# Comparing band gaps across crystals that contain oxygen

Below, the table shows the band gaps of 6 crystals that contain oxygen, as we calculate them with RPBE in GPAW 26.7.0. We first relax all structures with PBE and then carry out the calculations on them. We do not calculate the mean atomic mass. We take it from the formula of each crystal.

```
crystal           mean atomic mass (u)  band gap (eV)
HfSi2O6 (C222)                   36.74          5.120
SiGeO4 (Cmmm)                    27.45          2.523
AlGaIn2O6 (R3)                   42.23          2.022
Ag4Te6CO (P-62m)                102.09          0.000
LaTiO3 (P3m1)                    46.95          0.000
MnCdO2 (P4/mmm)                  49.84          0.000
```

The band gap and the mean atomic mass mostly move in opposite directions: a larger band gap usually comes with a lower mean atomic mass. HfSi2O6 does not follow this trend. Its band gap is larger than that of SiGeO4 (5.120 eV against 2.523 eV), but its mean atomic mass is higher (36.74 u against 27.45 u).